Calculations with WC in GPAW provide the volume per atom and density of 14 crystals of space group P-6m2, which are set out in the table below. It should be kept in mind that the mean atomic mass is determined by the formula and is not an outcome of the calculations.

| crystal | mean atomic mass (u) | volume per atom (Å³) | density (g/cm³) |
|---|---|---|---|
| InAgSn2 | 115.03 | 25.314 | 7.5 |
| TaWMo2As4 | 107.05 | 20.304 | 8.8 |
| Zn2TeSe | 84.33 | 20.637 | 6.8 |
| LaZnAl | 77.09 | 23.001 | 5.6 |
| Zn3Pd | 75.64 | 14.233 | 8.8 |
| TaWMo2C4 | 75.59 | 12.096 | 10.4 |
| TaNbC2 | 74.47 | 11.355 | 10.9 |
| TaZnN2 | 68.59 | 10.520 | 10.8 |
| Mg6AuPt | 67.23 | 18.218 | 6.1 |
| ZrCo6Si2Ge4 | 60.89 | 12.528 | 8.1 |
| Nb2CN | 52.96 | 10.939 | 8.0 |
| LaScO3 | 46.37 | 18.325 | 4.2 |
| HfSiO4 | 45.10 | 23.306 | 3.2 |
| ZrSiO4 | 30.55 | 23.319 | 2.2 |

Broadly speaking, the density falls as the volume per atom rises in this set, so that crystals with a larger volume per atom mostly show a lower density. An exception can be seen in InAgSn2 compared with LaScO3, since InAgSn2 has a larger volume per atom (25.314 Å³ as opposed to 18.325 Å³) but a higher density (7.5 g/cm³ as opposed to 4.2 g/cm³).

The greater density of InAgSn2 compared with LaScO3, despite its larger volume per atom, follows from the mean atomic mass, which is 115.03 u for InAgSn2 and only 46.37 u for LaScO3. For the 3 crystals that contain carbon, the volume per atom averages 11.463 Å³, whereas for the remaining crystals it averages 19.064 Å³.